The table below collects the density, Poisson's ratio, mean nearest-neighbour distance and formation energy for 18 crystals of space group P3m1. Every value comes from a PET-OMat-S+D3(BJ) calculation carried out in UPET.

```json
[
  {"crystal": "Ga2InSb3", "density (g/cm³)": 5.56, "Poisson's ratio": 0.28, "mean nearest-neighbour distance (Å)": 2.683, "formation energy (eV/atom)": -0.049},
  {"crystal": "Be2AsI", "density (g/cm³)": 4.38, "Poisson's ratio": 0.28, "mean nearest-neighbour distance (Å)": 2.249, "formation energy (eV/atom)": -0.150},
  {"crystal": "GaIn5P6", "density (g/cm³)": 4.66, "Poisson's ratio": 0.30, "mean nearest-neighbour distance (Å)": 2.499, "formation energy (eV/atom)": -0.205},
  {"crystal": "Bi5SbTe7Se2", "density (g/cm³)": 7.62, "Poisson's ratio": 0.30, "mean nearest-neighbour distance (Å)": 3.048, "formation energy (eV/atom)": -0.244},
  {"crystal": "Al3Ga3As5P", "density (g/cm³)": 4.30, "Poisson's ratio": 0.26, "mean nearest-neighbour distance (Å)": 2.431, "formation energy (eV/atom)": -0.373},
  {"crystal": "Ga2In2TeSe3", "density (g/cm³)": 5.41, "Poisson's ratio": 0.29, "mean nearest-neighbour distance (Å)": 2.610, "formation energy (eV/atom)": -0.415},
  {"crystal": "PtSnS4", "density (g/cm³)": 6.02, "Poisson's ratio": 0.25, "mean nearest-neighbour distance (Å)": 2.483, "formation energy (eV/atom)": -0.499},
  {"crystal": "NaLi5Bi2", "density (g/cm³)": 4.67, "Poisson's ratio": 0.19, "mean nearest-neighbour distance (Å)": 2.773, "formation energy (eV/atom)": -0.503},
  {"crystal": "Ga8TeSe7", "density (g/cm³)": 5.10, "Poisson's ratio": 0.26, "mean nearest-neighbour distance (Å)": 2.479, "formation energy (eV/atom)": -0.513},
  {"crystal": "GaIn3Se3S", "density (g/cm³)": 5.17, "Poisson's ratio": 0.27, "mean nearest-neighbour distance (Å)": 2.588, "formation energy (eV/atom)": -0.518},
  {"crystal": "SrGaGeH", "density (g/cm³)": 5.13, "Poisson's ratio": 0.18, "mean nearest-neighbour distance (Å)": 2.118, "formation energy (eV/atom)": -0.536},
  {"crystal": "SrAlGeH", "density (g/cm³)": 4.17, "Poisson's ratio": 0.17, "mean nearest-neighbour distance (Å)": 2.120, "formation energy (eV/atom)": -0.547},
  {"crystal": "Al4TeSeS2", "density (g/cm³)": 3.26, "Poisson's ratio": 0.26, "mean nearest-neighbour distance (Å)": 2.438, "formation energy (eV/atom)": -0.638},
  {"crystal": "Ga3InS4", "density (g/cm³)": 4.16, "Poisson's ratio": 0.24, "mean nearest-neighbour distance (Å)": 2.396, "formation energy (eV/atom)": -0.671},
  {"crystal": "Al3Ga5S8", "density (g/cm³)": 3.34, "Poisson's ratio": 0.24, "mean nearest-neighbour distance (Å)": 2.332, "formation energy (eV/atom)": -0.802},
  {"crystal": "ZrHfSnS6", "density (g/cm³)": 4.88, "Poisson's ratio": 0.23, "mean nearest-neighbour distance (Å)": 2.558, "formation energy (eV/atom)": -1.308},
  {"crystal": "HfSeS", "density (g/cm³)": 6.98, "Poisson's ratio": 0.22, "mean nearest-neighbour distance (Å)": 2.582, "formation energy (eV/atom)": -1.522},
  {"crystal": "Zr2SeS3", "density (g/cm³)": 4.40, "Poisson's ratio": 0.22, "mean nearest-neighbour distance (Å)": 2.579, "formation energy (eV/atom)": -1.589}
]
```

Across the table, crystals with a higher formation energy tend to have a higher Poisson's ratio as well, although the trend is not strict. One departure from this trend is NaLi5Bi2: its formation energy of -0.503 eV/atom is higher than that of Al4TeSeS2 (-0.638 eV/atom), yet its Poisson's ratio, 0.19, is lower than the 0.26 of Al4TeSeS2. A further exception is SrGaGeH, which has a higher formation energy than Al3Ga5S8 (-0.536 eV/atom against -0.802 eV/atom), yet its Poisson's ratio, at 0.18, is lower than that of Al3Ga5S8, which is 0.24.